This table gives calculated density, minimum direct gap and transverse speed of sound for 8 crystals of two elements. The method is r2SCAN+SOC, and the program is the unnamed code. Mean atomic masses are given by the formula of each crystal and are not results of the calculations.

\begin{tabular}{lrrrrr}
\hline
crystal & structure & density (g/cm³) & minimum direct gap (eV) & transverse speed of sound (km/s) & mean atomic mass (u) \\
\hline
CdTe & wurtzite & 5.647 & 0.950 & 1.55 & 120.00 \\
SnSe & rock salt & 6.039 & 0.203 & 2.30 & 98.84 \\
CdSe & wurtzite & 5.509 & 0.992 & 1.65 & 95.69 \\
SnS & rock salt & 5.121 & 0.167 & 2.56 & 75.38 \\
CdS & wurtzite & 4.727 & 1.621 & 1.89 & 72.23 \\
WO3 & ReO3 type & 7.044 & 1.773 & 4.42 & 57.96 \\
Si4Sn & C2/m & 3.387 & 0.736 & 4.06 & 46.21 \\
Si4Ge & C2/m & 2.979 & 1.109 & 4.73 & 36.99 \\
\hline
\end{tabular}

In general, the transverse speed of sound is lower where the mean atomic mass is higher, though not in every case. Compare SnSe with CdSe: a higher mean atomic mass for SnSe (98.84 u against 95.69 u) comes with a higher transverse speed of sound (2.30 km/s against 1.65 km/s). A mean transverse speed of sound of 1.70 km/s holds for the 3 crystals that contain cadmium, against 3.61 km/s for the rest.